For 8 crystals of space group I4_1md, we calculated the Poisson's ratio, shear modulus and formation energy. The calculations used PBEsol and were carried out in VASP. Unlike the other columns, the mean atomic mass is not a calculated value. It is read off the formula.

| crystal | Poisson's ratio | shear modulus (GPa) | mean atomic mass (u) | formation energy (eV/atom) |
|---|---|---|---|---|
| WP | 0.30 | 123.4 | 107 | −0.446 |
| MoP | 0.28 | 120.7 | 63 | −0.714 |
| TiRuO4 | 0.33 | 97.8 | 35 | −2.099 |
| GeSnO4 | 0.30 | 94.7 | 43 | −1.737 |
| MoAs | 0.31 | 90.7 | 85 | −0.252 |
| BaPdTe | 0.32 | 25.2 | 124 | −1.198 |
| SrPdTe | 0.34 | 23.1 | 107 | −1.121 |
| CaPdTe | 0.38 | 17.7 | 91 | −1.027 |

There is a clear tendency here. The shear modulus is usually lower when the Poisson's ratio is higher. TiRuO4 and MoAs break the pattern. The Poisson's ratio of TiRuO4, 0.33, is higher than the 0.31 of MoAs. Even so, its shear modulus is higher: 97.8 GPa against 90.7 GPa. Among the crystals, 3 contain palladium. Their mean Poisson's ratio is 0.35, compared with 0.30 for the others. Moving one element down its group yields the series CaPdTe 0.38, SrPdTe 0.34, BaPdTe 0.32. The Poisson's ratio goes down every time. The Poisson's ratio is highest for CaPdTe (0.38) and lowest for MoP (0.28).